Values of minimum direct gap and mean nearest-neighbour distance were calculated for 15 sheets that contain molybdenum using PBEsol in Quantum ESPRESSO 7.5 and are tabulated here.

\begin{tabular}{lrr}
\hline
crystal & minimum direct gap (eV) & mean nearest-neighbour distance (Å) \\
\hline
WMo2S6 & 1.7 & 2.39 \\
WMoSe3S & 1.6 & 2.46 \\
Cu2MoS4 & 1.7 & 2.24 \\
W3MoTe2Se6 & 1.4 & 2.55 \\
WMoTeSe3 & 1.3 & 2.55 \\
MoTeS & 1.5 & 2.52 \\
W2MoSe6 & 1.6 & 2.52 \\
CdMoTeO6 & 3.3 & 1.87 \\
CdMoSO6 & 3.1 & 1.74 \\
WMoO4 & 1.8 & 2.02 \\
Mo2SeS3 & 1.7 & 2.41 \\
W2MoO6 & 1.7 & 2.02 \\
Ta2MoS6 & 0.2 & 2.42 \\
W2MoTe6 & 1.2 & 2.71 \\
CrMoO6 & 1.5 & 1.70 \\
\hline
\end{tabular}

There is an inverse tendency: where the minimum direct gap is larger, the mean nearest-neighbour distance is usually smaller. The tendency does not hold for WMo2S6 and CrMoO6. Although WMo2S6 has a larger minimum direct gap (1.7 eV against 1.5 eV), its mean nearest-neighbour distance is larger (2.39 Å against 1.70 Å). The tendency also fails for W3MoTe2Se6 relative to Ta2MoS6. The minimum direct gap of W3MoTe2Se6 is larger (1.4 eV compared with 0.2 eV), whereas its mean nearest-neighbour distance is larger, with 2.55 Å compared with 2.42 Å.